### Poisson's ratio, density and Debye temperature of crystals that contain niobium

The table lists Poisson's ratio, density and Debye temperature for 11 crystals that contain niobium, calculated with MACE-MPA-0 in MACE.

```
crystal      structure  Poisson's ratio  density (g/cm³)  elastic Debye temperature (K)
Hf2NbVO8          Cmm2            0.308             7.08                         496.73
BaNb2PbO6        Fm-3m            0.348             7.33                         383.71
NbWMo3            Fmm2            0.341            11.57                         402.38
TaNbP2           P-6m2            0.254             9.01                         463.12
KScNb2O6          Amm2            0.324             4.50                         488.79
Nb2Cd3P4         P-43m            0.371             5.26                         249.89
TaNbCo4          F-43m            0.355            11.05                         378.74
Li2TaNbS6           R3            0.258             4.06                         269.04
BaNaNbSnO6       F-43m            0.254             5.65                         538.03
TaNbRu2           Pmmm            0.370            12.33                         296.67
Nb3Co3Ru5Mo       Pmm2            0.350            10.24                         374.46
```

The Debye temperature ranges from 249.89 K for Nb2Cd3P4 to 538.03 K for BaNaNbSnO6. As a rule, though not without exceptions, the Poisson's ratio is lower for crystals whose Debye temperature is higher. The tendency does not hold for BaNb2PbO6 and Li2TaNbS6. Although the Debye temperature of BaNb2PbO6 is higher (383.71 K compared with 269.04 K), its Poisson's ratio of 0.348 is higher than the 0.258 of Li2TaNbS6. Separating the table into crystals that contain oxygen and those that do not gives mean Debye temperatures of 476.81 K for the 4 in the first group and 347.76 K for the rest.

Not every crystal in this set has necessarily been made, and some exist only on paper. Calculations of this kind cannot settle whether they can be.